The following table gives calculated values for the density of states near the Fermi level, work function and mean nearest-neighbour distance of 8 films that contain titanium. All values come from LDA calculations performed in the unnamed plane-wave code.

| crystal | crystal structure | film | DOS within 0.2 eV of the Fermi level (states/eV per atom) | work function (eV) | mean nearest-neighbour distance (Å) |
|---|---|---|---|---|---|
| Ti2Al3(111) | – | 12 Å, Ti at the surface | 0.978 | 4.60 | 2.75 |
| Ti2Ag(110) | I4/mmm | 12.1 Å | 1.347 | 4.13 | 2.73 |
| Ti2CoCu(010) | P2_1/m | 6.0 Å | 0.861 | 3.73 | 2.28 |
| TiTaNbC3(11-20) | P3m1 | 4.6 Å | 0.604 | 4.26 | 2.12 |
| TiNbO4(010) | – | 10 Å, O at the surface | 0.554 | 4.43 | 1.91 |
| TiIrO4(100) | – | 10 Å, O at the surface | 0.609 | 6.16 | 1.90 |
| TiVO4(010) | Cmmm | 12.9 Å | 0.394 | 5.45 | 1.85 |
| TiAlO3(11-20) | R3c | 4.9 Å | 0.344 | 3.85 | 1.83 |

Of all the entries, Ti2Al3(111) shows the largest mean nearest-neighbour distance (2.75 Å) and TiAlO3(11-20) the smallest (1.83 Å). As a rule, those crystals whose mean nearest-neighbour distance is larger also have a density of states near the Fermi level that is higher. Not every crystal fits. Ti2Al3(111) has a larger mean nearest-neighbour distance than Ti2Ag(110) (2.75 Å against 2.73 Å), but a lower density of states near the Fermi level (0.978 states/eV per atom against 1.347 states/eV per atom).